The table lists 19 crystals that contain oxygen with their minimum direct gaps, calculated with PBE+D2 in Quantum ESPRESSO. Geometries: relaxed earlier with PBE. Unlike the other columns, the mean atomic mass is fixed by the formula.

| crystal | mean atomic mass (u) | minimum direct gap (eV) |
|---|---|---|
| SiO2 (C2) | 20 | 5.653 |
| Si2N2O (Cmc2_1) | 20 | 4.938 |
| ZrSiO4 (F-43m) | 31 | 4.882 |
| NaScO2 (R-3m) | 25 | 4.663 |
| ScGaO3 (R-3) | 33 | 4.306 |
| TiSi2O6 (C222) | 22 | 4.173 |
| LiIO3 (P6_3) | 36 | 3.776 |
| Mg4ZnO5 (I4/mmm) | 24 | 3.437 |
| NaLiNb2O6 (R3) | 31 | 3.286 |
| KNbO3 (Amm2) | 36 | 3.073 |
| Al2GaInO6 (R3) | 33 | 2.940 |
| Ga2O3 (R-3c) | 37 | 2.606 |
| Sr2ZrTiO6 (P4/mmm) | 41 | 2.442 |
| ZrTiO4 (P-4m2) | 34 | 2.418 |
| GeSnO3 (Amm2) | 48 | 2.225 |
| In2Ge2O7 (C2/m) | 44 | 1.777 |
| NbCuO3 (C2/m) | 41 | 1.130 |
| SnO2 (rutile) | 50 | 0.652 |
| NbCuO3 (R-3c) | 41 | 0.374 |

Of all entries, the minimum direct gap is largest for SiO2, at 5.653 eV, and smallest for NbCuO3 (R-3c), at 0.374 eV. The mean atomic mass and the minimum direct gap tend to move in opposite directions. An exception is ZrSiO4: its mean atomic mass is higher than that of TiSi2O6 (31 u against 22 u), yet its minimum direct gap is larger (4.882 eV against 4.173 eV). A mean minimum direct gap of 4.912 eV is found for the 4 crystals that contain silicon, against 2.607 eV for the rest.